## Volume per atom, elastic constant C33 and elastic constant C44 across crystals of four elements

The table lists 10 crystals of four elements with their volume per atom, elastic constant C33 and elastic constant C44. I calculated all values with PET-OMAD-S in UPET 0.3.1.

```
crystal	volume per atom (Å³)	C33 (GPa)	C44 (GPa)
ZrNb2Mo3N6 (P3m1)	10.415	637.6	209.98
HfTi2NbN4 (P-6m2)	10.100	497.1	116.82
Nb2MoCN2 (P3m1)	10.520	359.3	39.42
YGaBiN3 (P3m1)	13.342	268.2	39.29
In4B2Sb3P3 (P3m1)	24.051	141.3	22.62
Al3SbAsP (P3m1)	23.918	130.8	30.11
Be2Cd2HgTe5 (R3m)	29.282	95.3	15.69
CdHgTeS (R3m)	29.490	81.2	9.51
BaAgSF (P4/nmm)	20.267	73.5	33.45
SnPbTeSe (R3m)	29.729	51.3	37.49
```

The elastic constant C33 and the volume per atom tend to move in opposite directions in this table. I note an exception in In4B2Sb3P3 and BaAgSF. The elastic constant C33 is 141.3 GPa for In4B2Sb3P3 and 73.5 GPa for BaAgSF, and the volume per atom is 24.051 Å³ and 20.267 Å³, so the volume per atom of In4B2Sb3P3 is larger.

The crystals that contain nitrogen, 4 in number, average 11.094 Å³ in volume per atom, while the rest average 26.123 Å³. The largest volume per atom in the table belongs to SnPbTeSe, at 29.729 Å³, and the smallest to HfTi2NbN4, at 10.100 Å³.